Each row is one of 10 point defects in crystals that contain silicon. The columns give the maximum shift of a host atom and outward shift of the neighbours. These are calculated values (LDA, CP2K).

```
crystal    crystal structure                                                defect  max. shift of a host atom (Å)  mean outward shift of neighbours (Å)
SnGeSiC                 P3m1                   Ge-on-Sn antisite, cell of 36 atoms                           0.14                                -0.136
Si5Sn                   Fmm2     Si-on-Sn antisite (site 2 of 2), cell of 36 atoms                           0.19                                -0.168
Si3Ge                 Pmn2_1  Si vacancy (next to 1 Ge and 3 Si), cell of 31 atoms                           0.23                                -0.157
SiGe2SnO8                 P2             O vacancy (site 4 of 4), cell of 23 atoms                           0.31                                -0.084
Si2GeC                 P-4m2                    C-on-Si antisite, cell of 32 atoms                           0.33                                -0.327
SiGe                    Ama2  Ge vacancy (next to 3 Ge and 1 Si), cell of 31 atoms                           0.41                                -0.331
SiO2                      C2             O vacancy (site 3 of 5), cell of 23 atoms                           0.48                                -0.217
Si6Ge7Sn                  R3            Si vacancy (site 1 of 2), cell of 27 atoms                           0.50                                -0.299
TiSi2O6                 C222                          Si vacancy, cell of 35 atoms                           1.19                                -0.306
Si11Ge3                  R3m           Si vacancy (site 5 of 11), cell of 41 atoms                           1.96                                -0.539
```

Of all crystals in the table, the Si vacancy in Si11Ge3 has the largest maximum shift of a host atom (1.96 Å). The Ge-on-Sn antisite in SnGeSiC has the smallest maximum shift of a host atom (0.14 Å). Compare the maximum shift of a host atom and outward shift of the neighbours columns. Mostly, where the maximum shift of a host atom is larger, the outward shift of the neighbours is smaller. Compare the O vacancy in SiGe2SnO8 (maximum shift of a host atom 0.31 Å, outward shift of the neighbours -0.084 Å) with the Si-on-Sn antisite in Si5Sn (maximum shift of a host atom 0.19 Å, outward shift of the neighbours -0.168 Å). The O vacancy in SiGe2SnO8 has the larger maximum shift of a host atom, yet the larger outward shift of the neighbours. The O vacancy in SiO2 and the C-on-Si antisite in Si2GeC are also an exception. The O vacancy in SiO2 has the larger maximum shift of a host atom (0.48 Å against 0.33 Å). But its outward shift of the neighbours is larger: -0.217 Å against -0.327 Å.